## Values of mean nearest-neighbour distance and formation energy in crystals of space group P3m1

For 6 crystals of space group P3m1 I have put together the mean nearest-neighbour distance and formation energy below. None of these numbers are measured. They come from revTPSS calculations run in VASP. I should add that the mean atomic mass was not calculated in the runs. You get it from the formula alone.

```
crystal  mean atomic mass (u)  mean nearest-neighbour distance (Å)  formation energy (eV/atom)
SiC                        20                                1.885                      -0.367
Si5Sn                      43                                2.387                       0.112
SiGe                       50                                2.398                       0.026
GaInP2                     62                                2.414                      -0.220
Ga2SbP                     73                                2.443                      -0.147
GaInSb2                   107                                2.703                      -0.032
```

Here the mean nearest-neighbour distance and the mean atomic mass put the crystals in precisely the same order. The mean nearest-neighbour distance ranges from 1.885 Å for SiC up to 2.703 Å for GaInSb2.